Here we turn to 14 cadmium-doped crystals, whose distance to the site's neighbours, substitution energy and change in volume per atom were calculated with SevenNet-0. All calculations were made in SevenNet 0.13.0, and the table below sets out the results.

<table>
<tr><th>crystal</th><th>crystal structure</th><th>defect</th><th>mean distance to neighbours (Å)</th><th>substitution energy (eV)</th><th>change in volume (%)</th></tr>
<tr><td>Al2SiO5</td><td>Pnma</td><td>Cd-doped, cell of 32 atoms</td><td>2.11</td><td>7.415</td><td>2.979</td></tr>
<tr><td>AlGa2InO6</td><td>R3</td><td>Cd-doped, cell of 40 atoms</td><td>2.26</td><td>6.429</td><td>3.326</td></tr>
<tr><td>AlGa3O6</td><td>R3</td><td>Cd-doped, cell of 40 atoms</td><td>2.26</td><td>3.597</td><td>2.724</td></tr>
<tr><td>Al3Pt2</td><td>P-3m1</td><td>Cd-doped, cell of 30 atoms</td><td>2.77</td><td>1.384</td><td>2.119</td></tr>
<tr><td>Ta2NbAl12W</td><td>Pmmm</td><td>Cd-doped, cell of 32 atoms</td><td>2.89</td><td>1.371</td><td>1.141</td></tr>
<tr><td>ZnS</td><td>R3m</td><td>Cd-doped, cell of 30 atoms</td><td>2.53</td><td>0.481</td><td>1.718</td></tr>
<tr><td>Ga3InAs4</td><td>P-43m</td><td>Cd-doped, cell of 32 atoms</td><td>2.65</td><td>0.461</td><td>1.500</td></tr>
<tr><td>Ga2In2SeS3</td><td>Pm</td><td>Cd-doped, cell of 32 atoms</td><td>2.65</td><td>0.431</td><td>2.032</td></tr>
<tr><td>GaIn2Sb3</td><td>Imm2</td><td>Cd-doped, cell of 30 atoms</td><td>2.84</td><td>0.044</td><td>0.863</td></tr>
<tr><td>GaInSb2</td><td>P-4m2</td><td>Cd-doped, cell of 32 atoms</td><td>2.84</td><td>0.037</td><td>0.796</td></tr>
<tr><td>ZnInAsSe</td><td>R3m</td><td>Cd-doped, cell of 28 atoms</td><td>2.71</td><td>0.037</td><td>1.396</td></tr>
<tr><td>Li3Al2</td><td>R-3m</td><td>Cd-doped, +1% biaxial strain in the (0001) plane, cell of 35 atoms</td><td>2.98</td><td>-0.021</td><td>0.197</td></tr>
<tr><td>InAlSb2</td><td>R3m</td><td>Cd-doped, −1% biaxial strain in the (0001) plane, cell of 28 atoms</td><td>2.81</td><td>-0.095</td><td>-0.255</td></tr>
<tr><td>MgCu2GeTe4</td><td>I-42m</td><td>Cd-doped, cell of 32 atoms</td><td>2.83</td><td>-0.617</td><td>2.103</td></tr>
</table>

A higher substitution energy mostly goes together with a larger change in volume per atom in this table, although some crystals depart from this. The tendency does not hold for Cd-doped Ta2NbAl12W and Cd-doped MgCu2GeTe4. Here the crystal with the higher substitution energy, Cd-doped Ta2NbAl12W (1.371 eV against -0.617 eV), has the smaller change in volume per atom: 1.141 % against 2.103 %. Taking the 3 crystals that contain oxygen on their own, we find a mean substitution energy of 5.814 eV. For the remaining crystals the mean is 0.319 eV. The defect energies assume neutral defects, with atoms exchanged with the pure elements.